Calculated minimum direct gap and lattice parameter a of crystals with the half-Heusler structure

I calculated minimum direct gap and lattice parameter a for 11 crystals with the half-Heusler structure with r2SCAN, using GPAW. The results are collected in the table below. Unlike the other values, the mean atomic mass follows from the formula alone.

```
crystal  minimum direct gap (eV)   a (Å)  mean atomic mass (u)
CdHF                         2.9  5.2954                    44
ZnHF                         2.7  4.8803                    28
TiPtSi                       2.1  5.8720                    90
TiFeTe                       1.7  5.8465                    77
ScAuSi                       1.7  6.1671                    90
ZrSeO                        1.7  5.9618                    62
LiGaSi                       1.5  5.8877                    35
LuNiSb                       1.3  6.2228                   118
LiZnAs                       1.2  5.9072                    49
SrCuSb                       0.8  6.7736                    91
LiAgTe                       0.8  6.5057                    81
```

As a rule, the minimum direct gap is smaller where the lattice parameter a is larger, though not in every case. An exception is ScAuSi: its lattice parameter a (6.1671 Å) is larger than that of LiGaSi (5.8877 Å), yet its minimum direct gap (1.7 eV) is larger than that of LiGaSi (1.5 eV). I find the largest lattice parameter a for SrCuSb (6.7736 Å) and the smallest for ZnHF (4.8803 Å). A pair with similar lattice parameter a but distinct minimum direct gap is TiPtSi (5.8720 Å, 2.1 eV) and LiZnAs (5.9072 Å, 1.2 eV).